## Bulk modulus, elastic constant C44 and Grüneisen parameter across a set of crystals of the CsCl type

Here we look at 15 crystals of the CsCl type. For each one, the table gives the bulk modulus, elastic constant C44 and Grüneisen parameter, calculated with PET-OMAD-S using UPET.

```
crystal,bulk modulus (GPa),C44 (GPa),Grüneisen parameter at 300 K
AlIr,227,131,2.066
ReW,329,134,2.489
LiHg,38,33,2.007
YIr,134,59,1.728
InRh,157,81,2.361
CsI,12,7,1.751
GaRh,188,84,2.456
BeAu,153,63,2.746
MgHg,52,22,2.122
MgAu,86,55,2.389
ZrOs,206,85,1.722
LiAg,48,35,1.992
YAl,61,65,1.448
CaHg,39,27,1.774
AlRh,190,113,1.919
```

- The elastic constant C44 spans a range from 7 GPa for CsI up to 134 GPa for ReW. These are the lowest and highest values in the table.
- As a rule, crystals with a higher bulk modulus also have a higher elastic constant C44, though the rule does not hold in every case.
- YIr does not follow this pattern. Its bulk modulus of 134 GPa is higher than the 61 GPa of YAl, yet its elastic constant C44, 59 GPa, is lower than that of YAl (65 GPa).
- We can split the table into two groups. The 3 crystals that contain mercury have an average elastic constant C44 of 27 GPa, and the other crystals average 76 GPa.